Crystals that contain aluminium: formation energy, band gap and volume per atom

This table covers 8 crystals that contain aluminium. Their formation energy, band gap and volume per atom were calculated with WC using SIESTA. Only the formula is needed for the mean atomic mass, which is therefore not a result of the calculations.

| crystal | structure | formation energy (eV/atom) | band gap (eV) | mean atomic mass (u) | volume per atom (Å³) |
|---|---|---|---|---|---|
| AlCu3 | Cu3Au type | −0.206 | 0.000 | 54.4 | 11.965 |
| Al2GaInTe3Se | Immm | −0.316 | 0.000 | 87.5 | 25.105 |
| AlSb | zinc blende | −0.144 | 1.209 | 74.4 | 29.647 |
| Ti3AlN | Pm-3m | −1.129 | 0.000 | 36.9 | 13.761 |
| Al8Cd2NiPt | P2/m | −0.233 | 0.000 | 57.9 | 18.381 |
| AlInSe3 | R-3 | −0.699 | 0.000 | 75.7 | 23.366 |
| Al3Cu | Cu3Au type | −0.032 | 0.000 | 36.1 | 14.836 |
| Zn3Al | Cu3Au type | −0.019 | 0.000 | 55.8 | 14.238 |

AlSb shows the largest volume per atom in the table (29.647 Å³), while AlCu3 shows the smallest (11.965 Å³). In most cases, a crystal whose volume per atom is larger also has a higher mean atomic mass. Compared with AlCu3, Al3Cu has a larger volume per atom, 14.836 Å³ against 11.965 Å³. Even so, its mean atomic mass of 36.1 u is lower than that of AlCu3, 54.4 u.

Compared with measurements, band gaps from WC are usually too small.